Here are 8 silicon vacancies. We calculated their defect formation energy, maximum shift of a host atom and density of states near the Fermi level with PBE, using the unnamed plane-wave code.

| crystal | crystal structure | defect | defect formation energy (eV) | max. shift of a host atom (Å) | DOS within 0.4 eV of the Fermi level (states/eV per atom) |
|---|---|---|---|---|---|
| W2MoSi6 | Fmmm | Si vacancy (next to 1 Mo, 5 Si and 4 W), cell of 26 atoms | 2.7 | 0.125 | 0.353 |
| Ti2SiGe | P2/m | Si vacancy, cell of 23 atoms | 2.0 | 0.045 | 0.756 |
| Co2NiSi6 | I4/mmm | Si vacancy (next to 4 Co), cell of 44 atoms | 2.3 | 0.117 | 0.281 |
| CoNiSi4 | Imma | Si vacancy (next to 1 Co and 3 Ni), cell of 23 atoms | 1.9 | 0.069 | 0.327 |
| Co3NiSi8 | Pmmm | Si vacancy (next to 3 Co, 1 Ni and 6 Si), cell of 23 atoms | 2.1 | 0.132 | 0.347 |
| HfTi7Si8 | Pm | Si vacancy (site 1 of 8), cell of 31 atoms | 2.6 | 0.124 | 0.540 |
| Si4GeSn3 | P2 | Si vacancy (site 2 of 3), cell of 31 atoms | 1.5 | 0.688 | 0.242 |
| BaSc4Si3 | P4/mmm | Si vacancy (5-fold site), cell of 31 atoms | 2.5 | 0.183 | 0.841 |

In this set of crystals, the maximum shift of a host atom and the density of states near the Fermi level don't show a clear connection. The maximum shift of a host atom runs from 0.045 Å for the Si vacancy in Ti2SiGe up to 0.688 Å for the Si vacancy in Si4GeSn3. The defects are neutral. Their energies are for atoms exchanged with the pure elements.